### Substitution energy and density of states near the Fermi level computed for a set of point defects in crystals that contain sulfur

Using PBE in VASP, we computed the substitution energy and density of states near the Fermi level of 8 point defects in crystals that contain sulfur. The table summarizes these results.

```
crystal     crystal structure                            defect  substitution energy (eV)  DOS within 0.4 eV of the Fermi level (states/eV per atom)
Hf3As2S3                P-62m         P-doped, cell of 24 atoms                    -0.134                                                       0.18
TaSn2Se3S3                  –  I-doped, sheet, cell of 27 atoms                    -0.028                                                       0.31
NiSbS                   P2_13        Al-doped, cell of 24 atoms                     0.122                                                       0.39
PdSbS                   P2_13        Pb-doped, cell of 24 atoms                     0.188                                                       0.41
ScVSi2S2                 P4mm        Ti-doped, cell of 24 atoms                    -1.416                                                       0.41
TiS                   WC type        Pb-doped, cell of 36 atoms                     5.283                                                       0.44
Co9S8                   Fm-3m        Zn-doped, cell of 34 atoms                     1.174                                                       0.53
Ti2CuS4                spinel        Fe-doped, cell of 28 atoms                     0.634                                                       0.59
```

In most cases, the crystals with a higher density of states near the Fermi level also have a higher substitution energy. Ti-doped ScVSi2S2 and I-doped TaSn2Se3S3 form an exception. Ti-doped ScVSi2S2 leads in density of states near the Fermi level, with 0.41 states/eV per atom against 0.31 states/eV per atom. Its substitution energy is lower nonetheless, with -1.416 eV against -0.028 eV. The comparison of Fe-doped Ti2CuS4 with Pb-doped TiS gives another counterexample. For Fe-doped Ti2CuS4, the density of states near the Fermi level is 0.59 states/eV per atom, and for Pb-doped TiS, it is 0.44 states/eV per atom. Despite the higher density of states near the Fermi level, Fe-doped Ti2CuS4 has a substitution energy of 0.634 eV, which is lower than the 5.283 eV of Pb-doped TiS.

We consider neutral defects only. Their energies assume exchange of atoms with the pure elements.